This table gives the density of states near the Fermi level and formation energy for 13 crystals of four elements. The values come from calculations with PBE, done in VASP. The mean atomic mass is not a result of the calculations. It follows from the formula.

<table>
<tr><th>crystal</th><th>structure</th><th>DOS within 0.2 eV of the Fermi level (states/eV per atom)</th><th>formation energy (eV/atom)</th><th>mean atomic mass (u)</th></tr>
<tr><td>Bi4SbBrO4</td><td>C2/m</td><td>0.08</td><td>−0.89</td><td>110.16</td></tr>
<tr><td>Ga2GeTe2Se2</td><td>I-4m2</td><td>0.41</td><td>−0.16</td><td>89.32</td></tr>
<tr><td>TiNbMoN3</td><td>Imm2</td><td>0.50</td><td>−0.98</td><td>46.46</td></tr>
<tr><td>ZnInNiSn</td><td>P3m1</td><td>0.46</td><td>−0.11</td><td>89.40</td></tr>
<tr><td>CdRuBiP</td><td>R3m</td><td>0.57</td><td>0.05</td><td>113.36</td></tr>
<tr><td>LaNi2SnPb</td><td>I4mm</td><td>0.81</td><td>−0.36</td><td>116.44</td></tr>
<tr><td>YFeAsS</td><td>P4/nmm</td><td>0.57</td><td>−0.91</td><td>62.93</td></tr>
<tr><td>Ti2VMoN4</td><td>Cm</td><td>0.48</td><td>−1.19</td><td>37.33</td></tr>
<tr><td>InAuTeSe</td><td>R3m</td><td>0.23</td><td>−0.26</td><td>129.59</td></tr>
<tr><td>CuAuSn4Pb4</td><td>C2</td><td>0.48</td><td>0.00</td><td>156.42</td></tr>
<tr><td>HfTa2Nb2C5</td><td>R-3m</td><td>0.28</td><td>−0.72</td><td>78.63</td></tr>
<tr><td>CsYMn2O6</td><td>P-6m2</td><td>0.13</td><td>−1.80</td><td>42.77</td></tr>
<tr><td>LaGaNi2Si</td><td>I4mm</td><td>0.93</td><td>−0.66</td><td>70.82</td></tr>
</table>

Of all crystals in the table, CdRuBiP has the highest formation energy, at 0.05 eV/atom. The lowest formation energy belongs to CsYMn2O6, at −1.80 eV/atom. The formation energy and the mean atomic mass tend to rise together. Where the formation energy is higher, the mean atomic mass is mostly higher too. The tendency fails for ZnInNiSn and LaNi2SnPb. Of the two, ZnInNiSn has the higher formation energy, with −0.11 eV/atom against −0.36 eV/atom. But the mean atomic mass of ZnInNiSn is lower: 89.40 u against 116.44 u. The tendency also fails for Ga2GeTe2Se2 and Bi4SbBrO4. Of the two, Ga2GeTe2Se2 has the higher formation energy, −0.16 eV/atom against −0.89 eV/atom. Even so, its mean atomic mass of 89.32 u is lower than the value of 110.16 u for Bi4SbBrO4. Among the crystals, 3 contain tin. Their mean formation energy is −0.16 eV/atom, against −0.75 eV/atom for the rest.